The table below lists the transverse speed of sound and shear modulus of 13 crystals that contain germanium, all calculated with SevenNet-0 in SevenNet 0.13.0.

\begin{tabular}{lrrr}
\hline
crystal & structure & transverse speed of sound (km/s) & shear modulus (GPa) \\
\hline
ZrGe2SnO8 & Cmmm & 4.095 & 99 \\
TiRuGe2O8 & Imm2 & 3.978 & 89 \\
TiSi2GeN4O2 & P1 & 4.131 & 55 \\
WSiGe & Pmmn & 2.175 & 51 \\
HfGeSn2O8 & Cm & 2.741 & 48 \\
Cu4SiGeO8 & I-4m2 & 2.653 & 36 \\
Cd2SiGeP4 & I-4 & 2.261 & 21 \\
NiSiGe & P4/nmm & 1.855 & 21 \\
Si5Ge8Sn6C & Pm & 1.922 & 18 \\
Ge11C & Cm & 1.802 & 17 \\
Mg2SiGeAs4 & I-4 & 2.119 & 17 \\
Ti2GeO6 & C2 & 2.497 & 17 \\
Cd2SiGeAs4 & I-4 & 1.721 & 15 \\
\hline
\end{tabular}

Of all the entries, Cd2SiGeAs4 has the lowest shear modulus (15 GPa), while ZrGe2SnO8 has the highest (99 GPa). There is a general tendency for the shear modulus to be higher when the transverse speed of sound is higher, but it is a tendency, not a strict rule. For Ti2GeO6 and NiSiGe, the transverse speed of sound is 2.497 km/s and 1.855 km/s, and the shear modulus is 17 GPa and 21 GPa. Here the crystal with the higher transverse speed of sound has the lower shear modulus, against the tendency.